### Density of states near the Fermi level and defect formation energy for point defects in crystals that contain silicon

The table below gives the density of states near the Fermi level and defect formation energy of 12 point defects in crystals that contain silicon, which I calculated with PBEsol in VASP 6.6.1.

| crystal | crystal structure | defect | DOS within 0.4 eV of the Fermi level (states/eV per atom) | defect formation energy (eV) |
|---|---|---|---|---|
| NiSi2 | I4/mmm | Ni vacancy, −0.75% biaxial strain in the (001) plane, cell of 23 atoms | 0.286 | 2.38 |
| SiGe2Sn | P3m1 | Ge vacancy (next to 3 Ge and 1 Sn), cell of 35 atoms | 0.184 | 2.08 |
| HfSi | Pnma | B interstitial, cell of 33 atoms | 0.315 | 1.72 |
| NiPdSi4 | R-3m | Pd interstitial, cell of 25 atoms | 0.348 | 0.99 |
| Ni8Si3Ge | Pm | Ni vacancy (site 6 of 8), cell of 23 atoms | 0.449 | 0.96 |
| NbW2Si6 | C222 | W-on-Nb antisite, cell of 36 atoms | 0.213 | 0.91 |
| MnNi2Si | Heusler | Ni vacancy, cell of 31 atoms | 0.659 | 0.72 |
| MoSiGe | I4mm | Ge-on-Si antisite, cell of 27 atoms | 0.184 | 0.53 |
| Si3GeC2 | C222 | C vacancy (site 2 of 3), cell of 23 atoms | 0.115 | 0.48 |
| TaNiSi | half-Heusler | Ni-on-Ta antisite, cell of 24 atoms | 0.519 | -0.34 |
| PtSi | Pnma | O interstitial, cell of 33 atoms | 0.215 | -0.39 |
| Ta5Si3 | P6_3/mcm | C interstitial, cell of 33 atoms | 0.464 | -3.02 |

There is no evident tendency linking density of states near the Fermi level and defect formation energy among these entries.